Calculated formation energy, volume per atom, density and density of states near the Fermi level of crystals of space group I4mm

For 8 crystals of space group I4mm we compute the formation energy, volume per atom, density and density of states near the Fermi level with PBEsol, using CP2K 2026.2, and collect the results in the table below.

<table>
<tr><th>crystal</th><th>formation energy (eV/atom)</th><th>volume per atom (Å³)</th><th>density (g/cm³)</th><th>DOS within 0.2 eV of the Fermi level (states/eV per atom)</th></tr>
<tr><td>TaW2Si3Ge3</td><td>-0.220</td><td>14.66</td><td>10.71</td><td>0.24</td></tr>
<tr><td>NbW2Si3Ge3</td><td>-0.247</td><td>14.71</td><td>9.57</td><td>0.25</td></tr>
<tr><td>VW2Si3Ge3</td><td>-0.215</td><td>14.11</td><td>9.43</td><td>0.30</td></tr>
<tr><td>BaTiCuO4</td><td>-2.019</td><td>12.66</td><td>5.86</td><td>0.09</td></tr>
<tr><td>CoNiRuSi6</td><td>-0.436</td><td>13.47</td><td>5.30</td><td>0.38</td></tr>
<tr><td>TiWSe5</td><td>-0.083</td><td>37.13</td><td>4.00</td><td>0.62</td></tr>
<tr><td>TaSbSe5</td><td>0.142</td><td>46.14</td><td>3.59</td><td>0.43</td></tr>
<tr><td>TaVS5</td><td>-0.456</td><td>31.01</td><td>3.00</td><td>0.57</td></tr>
</table>

The table shows a general tendency for the density of states near the Fermi level to drop as the density grows. NbW2Si3Ge3 and BaTiCuO4 depart from the trend. With a density of 9.57 g/cm³, NbW2Si3Ge3 exceeds BaTiCuO4 (5.86 g/cm³), yet the density of states near the Fermi level of NbW2Si3Ge3, 0.25 states/eV per atom, is higher than that of BaTiCuO4, 0.09 states/eV per atom. In the series VW2Si3Ge3 0.30 states/eV per atom, NbW2Si3Ge3 0.25 states/eV per atom, TaW2Si3Ge3 0.24 states/eV per atom, one element descends its group and the density of states near the Fermi level declines with every substitution.

The calculations say nothing about whether all of these crystals can be made. Some of them are purely hypothetical.